The table lists the volume per atom, density of states near the Fermi level and density of 16 crystals that contain silver. All values were calculated with PBEsol in VASP.

| crystal | structure | volume per atom (Å³) | DOS within 0.2 eV of the Fermi level (states/eV per atom) | density (g/cm³) |
|---|---|---|---|---|
| LaMgAg2 | Heusler | 22.71 | 0.883 | 6.9 |
| Ni3Ag3Bi2 | Pm | 16.96 | 0.556 | 11.2 |
| Mg4Ni3Ag | Cmmm | 14.65 | 0.467 | 5.4 |
| AgPb3 | I4/mmm | 26.59 | 0.420 | 11.4 |
| InAgSn2 | P-3m1 | 25.45 | 0.395 | 7.5 |
| MgCuAg | Imma | 16.27 | 0.390 | 6.7 |
| NaAg4Sn2 | R-3m | 21.43 | 0.387 | 7.7 |
| In3Ag2 | C2/m | 21.12 | 0.347 | 8.8 |
| AgAu3Pd2 | C2/m | 16.04 | 0.341 | 15.7 |
| AgAuSn2 | Pmma | 22.48 | 0.340 | 10.0 |
| InAg2Sn | P2_1/m | 20.91 | 0.334 | 8.9 |
| MgAg2 | Cmcm | 17.22 | 0.324 | 7.7 |
| AlCu4Ag3 | Pmm2 | 13.79 | 0.278 | 9.1 |
| Li4ZnAg2Ge | R3m | 14.78 | 0.255 | 5.4 |
| Li3Ag3Sn2 | Pmm2 | 17.36 | 0.252 | 7.0 |
| AgAu2Sn | Heusler | 18.65 | 0.235 | 13.8 |

- Compare Ni3Ag3Bi2 with AgPb3. The density is almost equal, 11.2 g/cm³ and 11.4 g/cm³. But the volume per atom is 16.96 Å³ for Ni3Ag3Bi2 and 26.59 Å³ for AgPb3.
- The density and the volume per atom show no clear relation in this table.
- The density follows from two numbers: the mean atomic mass and the volume per atom. Take mass (u) over volume (Å³) and multiply by 1.6605 to obtain g/cm³.